# Calculated shear modulus, Debye temperature and volume per atom for crystals that contain cobalt

For this table I ran LAMMPS with EAM on 16 crystals that contain cobalt and took their shear modulus, Debye temperature and volume per atom from the output.

| crystal | structure | shear modulus (GPa) | elastic Debye temperature (K) | volume per atom (Å³) |
|---|---|---|---|---|
| CoNiCu2 | Cmmm | 68.1 | 408 | 11.38 |
| Zr2Co3Ni | R-3m | 64.4 | 385 | 13.77 |
| Fe3Co2Pd | P-3m1 | 62.4 | 384 | 11.95 |
| Fe2CoNi2 | I4mm | 53.8 | 375 | 11.23 |
| FeCo3 | C2/m | 51.5 | 366 | 11.21 |
| AlCo2Ag | P-6m2 | 46.0 | 344 | 14.04 |
| CoNi2Pd | P-6m2 | 53.7 | 343 | 12.15 |
| CoNiPd2 | Pmm2 | 50.2 | 312 | 13.15 |
| CoNiPdPt | P4mm | 60.3 | 302 | 12.90 |
| CoNiPdPt | Pmmm | 59.5 | 300 | 12.86 |
| CoAg | Cmmm | 43.0 | 291 | 14.30 |
| CoCuAg2 | R3m | 40.4 | 281 | 14.57 |
| CoNiPt2 | Cmmm | 61.0 | 276 | 12.75 |
| CoCu2Pt | R3m | 45.1 | 272 | 12.33 |
| CoAg3 | P-6m2 | 41.4 | 270 | 15.67 |
| Co2CuAg3 | P2/m | 24.6 | 221 | 14.48 |

There is a loose tendency for crystals with a higher shear modulus to have a higher Debye temperature too. I'd point out CoNiPt2 and AlCo2Ag as a counterexample. CoNiPt2 has a shear modulus of 61.0 GPa and AlCo2Ag one of 46.0 GPa, while their Debye temperatures are 276 K and 344 K, so the Debye temperature of CoNiPt2 is lower. If I take only the 3 crystals that contain iron, the Debye temperature averages 375 K. The others average 308 K.